Comparing crystals that contain germanium by minimum direct gaps

For 6 crystals that contain germanium, we calculated the minimum direct gaps with PBE, using Elk 10.4.9, and gathered the results in the table. Before these calculations, the structures had been relaxed with LDA. The average atomic mass comes from the chemical formula rather than from the calculations.

| crystal | mean atomic mass (u) | minimum direct gap (eV) |
|---|---|---|
| GeO2 (P4_2/mnm) | 35 | 1.918 |
| GeSnO4 (Cmmm) | 43 | 1.280 |
| GeS2 (I-42d) | 46 | 2.663 |
| SiGe (zinc blende) | 50 | 1.908 |
| SiGe (R-3m) | 50 | 0.996 |
| GeTe (R3m) | 100 | 0.427 |

Here mean atomic mass and minimum direct gap pull in opposite directions. Where the mean atomic mass is higher, the minimum direct gap is usually smaller. GeS2 and GeO2 go against this trend. GeS2 has the higher mean atomic mass (46 u against 35 u), yet its minimum direct gap is larger, at 2.663 eV against 1.918 eV. Of all the crystals here, GeS2 has the largest minimum direct gap (2.663 eV) and GeTe the smallest (0.427 eV).